### Minimum direct gap and electron affinity computed for films that contain silicon

We calculated the minimum direct gap and electron affinity of 7 films that contain silicon with revPBE, using GPAW. The results are listed below. These calculations start from structures relaxed with PBEsol.

```
crystal         crystal structure             film  minimum direct gap (eV)  electron affinity (eV)
Si2GeSn(11-20)                R3m  8.2 Å, H-capped                    1.265                    3.25
SiO2(0001)                 P3_221            5.5 Å                    3.764                    4.45
SiGeN2O(001)                 P2_1           14.4 Å                    3.086                    3.34
Si2GeN4(010)               P2_1/m            5.9 Å                    1.730                    4.32
Al2SiGeO7(010)                 Cm           11.8 Å                    3.168                    3.90
CdSiP2(11-20)                 R3m            7.8 Å                    0.727                    4.46
Si3GeSn2(100)                Imm2  4.1 Å, H-capped                    1.467                    3.34
```

The electron affinity is largest for CdSiP2(11-20), at 4.46 eV, and smallest for Si2GeSn(11-20), at 3.25 eV. The electron affinity does not follow the minimum direct gap in any clear way here.